Calculated mean nearest-neighbour distance, formation energy and density for crystals that contain cobalt

For 7 crystals that contain cobalt, we calculated the mean nearest-neighbour distance, formation energy and density with PBEsol in the unnamed code, and the results are listed in the table.

```
crystal      structure  mean nearest-neighbour distance (Å)  formation energy (eV/atom)  density (g/cm³)
Co2NiO4         spinel                               1.8968                       -1.03              6.3
Al2CoPt         P4/mmm                               2.5215                       -0.77             10.0
CoMo3B3           Cmcm                               2.0849                       -0.57              8.9
CrCo3Si4            R3                               2.2836                       -0.57              6.5
Th3Co3Sn2Pb       Amm2                               2.7757                       -0.49             11.7
FeCo2Si        Heusler                               2.4022                       -0.39              7.9
CoGe2         fluorite                               2.4201                       -0.21              7.8
```

The mean nearest-neighbour distance runs from 1.8968 Å for Co2NiO4 up to 2.7757 Å for Th3Co3Sn2Pb. On the whole, mean nearest-neighbour distance and density move in the same direction here. Crystals with a larger mean nearest-neighbour distance mostly show a higher density. The tendency does not hold everywhere. Take CoGe2 and CoMo3B3: CoGe2 has the larger mean nearest-neighbour distance, 2.4201 Å against 2.0849 Å, but its density of 7.8 g/cm³ is lower than the 8.9 g/cm³ of CoMo3B3.